Comparison of crystals of space group I-43m by lattice parameter a, maximum zone-centre phonon frequency without LO shift, formation energy and minimum optical phonon frequency

The 7 crystals of space group I-43m in the table were treated with PET-OMat-S in UPET, and their lattice parameter a, maximum zone-centre phonon frequency without LO shift, formation energy and minimum optical phonon frequency are given as calculated.

| crystal | a (Å) | max. phonon at Γ, no LO shift (cm⁻¹) | formation energy (eV/atom) | min. optical phonon at Γ (cm⁻¹) |
|---|---|---|---|---|
| Na3TaS4 | 7.2167 | 424 | -1.13 | 48.0 |
| Na3NbS4 | 7.2096 | 405 | -1.08 | 51.1 |
| Na3PSe4 | 7.3807 | 393 | -0.76 | 61.1 |
| Na3NbSe4 | 7.5285 | 286 | -0.96 | 43.5 |
| Na3TaSe4 | 7.5413 | 255 | -0.98 | 46.1 |
| Zn8Co5 | 8.7293 | 252 | -0.01 | 30.0 |
| Na3SbSe4 | 7.5602 | 239 | -0.73 | 49.7 |

The maximum zone-centre phonon frequency without LO shift broadly decreases as the lattice parameter a increases across the table. The trend does not hold for Na3TaS4 relative to Na3NbS4. The lattice parameter a is larger for Na3TaS4 (7.2167 Å) than for Na3NbS4 (7.2096 Å), while the maximum zone-centre phonon frequency without LO shift is higher for Na3TaS4 (424 cm⁻¹) than for Na3NbS4 (405 cm⁻¹).